## Table of band gap, ionisation energy and electron affinity for films with (110) faces

The values in the following table are band gap, ionisation energy and electron affinity for 14 films with (110) faces, all computed with PBEsol in Quantum ESPRESSO 7.5. Structural relaxation was done beforehand with PBE.

<table>
<tr><th>crystal</th><th>crystal structure</th><th>film</th><th>band gap (eV)</th><th>ionisation energy (eV)</th><th>electron affinity (eV)</th></tr>
<tr><td>C(110)</td><td>diamond</td><td>11.4 Å, H-capped</td><td>2.1</td><td>3.06</td><td>0.990</td></tr>
<tr><td>In3SbP2(110)</td><td>–</td><td>13 Å, Sb at the surface</td><td>0.3</td><td>4.33</td><td>3.994</td></tr>
<tr><td>GaSb(110)</td><td>–</td><td>13 Å, Sb at the surface</td><td>0.4</td><td>4.53</td><td>4.155</td></tr>
<tr><td>PbSe(110)</td><td>rock salt</td><td>13.1 Å</td><td>0.9</td><td>4.76</td><td>3.864</td></tr>
<tr><td>LaOF(110)</td><td>half-Heusler</td><td>10.2 Å</td><td>3.7</td><td>4.79</td><td>1.065</td></tr>
<tr><td>HgTe(110)</td><td>zinc blende</td><td>11.8 Å</td><td>0.3</td><td>4.95</td><td>4.639</td></tr>
<tr><td>SiC(110)</td><td>zinc blende</td><td>20.1 Å, H-capped</td><td>1.4</td><td>5.04</td><td>3.610</td></tr>
<tr><td>MgO(110)</td><td>zinc blende</td><td>4.9 Å</td><td>2.5</td><td>5.25</td><td>2.779</td></tr>
<tr><td>HgSe(110)</td><td>zinc blende</td><td>6.7 Å</td><td>0.6</td><td>5.38</td><td>4.764</td></tr>
<tr><td>Cd5Te3Se2(110)</td><td>–</td><td>12 Å, Se at the surface</td><td>0.9</td><td>5.43</td><td>4.515</td></tr>
<tr><td>InP(110)</td><td>zinc blende</td><td>4.2 Å</td><td>1.8</td><td>5.44</td><td>3.645</td></tr>
<tr><td>Cd5Te3S2(110)</td><td>–</td><td>12 Å, S at the surface</td><td>0.7</td><td>5.45</td><td>4.704</td></tr>
<tr><td>AlP(110)</td><td>zinc blende</td><td>17.5 Å</td><td>1.1</td><td>5.70</td><td>4.620</td></tr>
<tr><td>LiAgF2(110)</td><td>I-42d</td><td>9.2 Å</td><td>1.8</td><td>6.26</td><td>4.480</td></tr>
</table>

Averaged over the 3 crystals that contain tellurium, the band gap is 0.6 eV. For the rest it is 1.5 eV. In most pairs of crystals, the one with the larger band gap has the smaller electron affinity. The tendency does not hold for AlP(110) and In3SbP2(110). Although AlP(110) has the larger band gap, 1.1 eV compared with 0.3 eV, its electron affinity of 4.620 eV is larger than the 3.994 eV of In3SbP2(110). Comparing LiAgF2(110) with PbSe(110) gives one more exception. The electron affinity of LiAgF2(110) is larger than that of PbSe(110) (4.480 eV and 3.864 eV), even though LiAgF2(110) has the larger band gap (1.8 eV and 0.9 eV).